## Effective electron mass, effective hole mass and band gap in crystals that contain arsenic

We calculated the effective electron mass, effective hole mass and band gap of 6 crystals that contain arsenic. The method was SCAN. The program was VASP. The results are collected in the table below. The crystal structures were relaxed before these calculations. This was done with another method, r2SCAN.

| crystal | structure | electron mass (mₑ) | hole mass (mₑ) | band gap (eV) |
|---|---|---|---|---|
| Al3InSb3As | Cm | 0.100 | 0.2 | 0.56 |
| AlIn5As3P3 | P3m1 | 0.052 | 0.1 | 0.65 |
| Al3Ga3SbAs3P2 | Cm | 0.197 | 0.2 | 0.93 |
| Rb2SnAs2 | Ibam | 0.184 | 1.2 | 1.11 |
| AlGa2As2P | P3m1 | 0.081 | 0.2 | 1.31 |
| CrAsO4 | Cmcm | 0.762 | 2.2 | 1.70 |

The band gap is largest for CrAsO4. Its value is 1.70 eV. The band gap is smallest for Al3InSb3As. Its value is 0.56 eV. There is a tendency in the table. Crystals with a larger band gap generally show a larger effective hole mass. It holds for most crystals, but not necessarily for all. The trend has exceptions, and AlIn5As3P3 and Al3InSb3As are one example. AlIn5As3P3 has a larger band gap than Al3InSb3As (0.65 eV versus 0.56 eV). Still, the effective hole mass of AlIn5As3P3 is smaller (0.1 mₑ versus 0.2 mₑ).